Using PySCF at the WC level, the net spin moments per atom were worked out for 6 crystals of three elements, as the table shows. All crystal structures had been relaxed beforehand using PBE. Unlike the other columns, the mean atomic mass required no calculation beyond the formula.

| crystal | structure | net moment per atom (μB) | mean atomic mass (u) |
|---|---|---|---|
| Eu3FeO | Pm-3m | 4.5 | 105.5 |
| Pr3GaC | Pm-3m | 1.5 | 100.9 |
| RbEuCl3 | cubic perovskite | 1.4 | 68.8 |
| Cr2CN | P-3m1 | 0.3 | 32.5 |
| HfVO4 | P-4m2 | 0.2 | 48.9 |
| TiCoGe | P-62m | 0.1 | 59.8 |

At one end of the range was Eu3FeO, with a net spin moment per atom of 4.5 μB. At the other was TiCoGe, with 0.1 μB. Where the net spin moment per atom was larger, the mean atomic mass was usually higher too. The tendency did not hold for Cr2CN and TiCoGe. Although Cr2CN had the larger net spin moment per atom, 0.3 μB against 0.1 μB, its mean atomic mass was lower (32.5 u against 59.8 u).